The table lists the density of states near the Fermi level, work function and net spin moment per atom of 9 films that contain aluminium, calculated with PBE in Quantum ESPRESSO 7.5.

```
crystal,crystal structure,film,DOS within 0.2 eV of the Fermi level (states/eV per atom),work function (eV),net moment per atom (μB)
Mn2Al5(100),P4/mbm,13.2 Å,0.53,4.119,0.677
Mn3Cr2Al5Ge5(100),–,"10 Å, Cr at the surface",0.53,4.454,0.769
MnAl2Cu(110),P4/mmm,8.0 Å,0.56,4.586,0.687
AlCo(10-11),R-3m,9.3 Å,0.67,4.316,0.631
Mn2AlSb(100),P2_1,14.8 Å,0.69,4.296,1.248
Al3Ni2Pt2Ru3(11-20),–,"8 Å, Ru at the surface",0.78,4.851,0.031
VAlCoCu(110),P4mm,3.9 Å,1.07,4.558,0.000
Ti3Al2Cu(001),P2/m,6.8 Å,1.34,4.419,0.065
AlNi2Ru2(001),–,"7 Å, Ni at the surface",1.55,4.865,0.428
```

- The 4 crystals in the table that contain manganese differ in mean density of states near the Fermi level from the others: 0.58 states/eV per atom compared with 1.08 states/eV per atom.
- The density of states near the Fermi level tends to fall as the net spin moment per atom rises across the table.
- Mn2AlSb(100) and Mn2Al5(100) are one exception. Mn2AlSb(100) has the larger net spin moment per atom of the two, 1.248 μB compared with 0.677 μB, while its density of states near the Fermi level, 0.69 states/eV per atom, is higher than that of Mn2Al5(100), 0.53 states/eV per atom.